The table below lists the density and volume per atom of 18 crystals of space group C2/m, which I calculated with r2SCAN+rVV10 in the unnamed code. The mean atomic mass was not a result of the calculations but followed from the formula.

```
crystal,mean atomic mass (u),density (g/cm³),volume per atom (Å³)
Bi4Sb2Te8S,142.15,7.094,33.273
Bi4Te3S3,131.49,6.947,31.429
Sb4Te3S3,96.60,5.474,29.303
SiGeSn,73.14,4.820,25.199
As4Te3S3,77.87,5.183,24.945
CaMgCl4,34.36,2.299,24.822
PtMoS4,69.88,6.174,18.794
TiMoS4,45.34,4.101,18.361
TaPt5,192.73,20.846,15.352
Ga4Ni3,65.00,7.688,14.038
Ti3TaMn4,68.04,8.569,13.185
In2Ge2O7,44.26,5.714,12.862
CrWSi4,58.03,7.694,12.524
TaCu5,83.11,11.035,12.507
Zr8C3N5,52.24,7.011,12.373
Sc2O3,27.58,3.837,11.935
LiNbO3,29.57,4.178,11.754
Mg4HfSnO8,37.32,5.368,11.542
```

Bi4Sb2Te8S had the largest volume per atom in the table (33.273 Å³), and Mg4HfSnO8 had the smallest volume per atom (11.542 Å³). Crystals with a higher mean atomic mass mostly had a larger volume per atom as well. This did not hold for TaCu5 compared with CaMgCl4. With a higher mean atomic mass of 83.11 u against 34.36 u, TaCu5 still had a smaller volume per atom, 12.507 Å³ against 24.822 Å³. Another exception was TaPt5. Its mean atomic mass of 192.73 u was higher than the 73.14 u of SiGeSn, but its volume per atom, 15.352 Å³, was smaller than the 25.199 Å³ of SiGeSn.